**Calculated ionisation energy, electron affinity and minimum direct gap for films with (0001) faces**

Calculations with PW91 in VASP gave the ionisation energy, electron affinity and minimum direct gap of the 9 films with (0001) faces listed here. The geometries used here came from an earlier relaxation with PBEsol.

```
crystal           crystal structure                    film  ionisation energy (eV)  electron affinity (eV)  minimum direct gap (eV)
Sc2O3(0001)                   P-3m1                  11.1 Å                   7.035                    3.14                      4.0
SiO2(0001)                   P3_221                   9.1 Å                   8.424                    4.68                      3.8
TiZnO3(0001)                    R-3                   9.2 Å                   6.499                    3.39                      3.2
Si3N4(0001)                  P6_3/m                   5.8 Å                   6.234                    3.92                      2.3
Si(0001)                   P6_3/mmc         9.5 Å, H-capped                   4.691                    3.81                      1.5
Ba9GaIn2N9(0001)                  –  8 Å, In at the surface                   3.066                    2.40                      0.8
Ba9Al2GaN9(0001)                  –  8 Å, Al at the surface                   2.915                    2.25                      0.8
Ba3GaN3(0001)                     –  8 Å, Ga at the surface                   2.926                    2.29                      0.8
Ba9Sc2GaN9(0001)                  –  8 Å, Sc at the surface                   2.384                    1.99                      0.7
```

The table showed a tendency for crystals of higher ionisation energy to have a larger minimum direct gap. An exception was SiO2(0001): its ionisation energy of 8.424 eV was higher than the 7.035 eV of Sc2O3(0001), yet its minimum direct gap, 3.8 eV, was smaller than that of Sc2O3(0001), 4.0 eV.

For the 4 crystals that contain gallium, the mean ionisation energy came to 2.823 eV. The remaining crystals averaged 6.577 eV. The ionisation energy ranged from 2.384 eV for Ba9Sc2GaN9(0001) to 8.424 eV for SiO2(0001).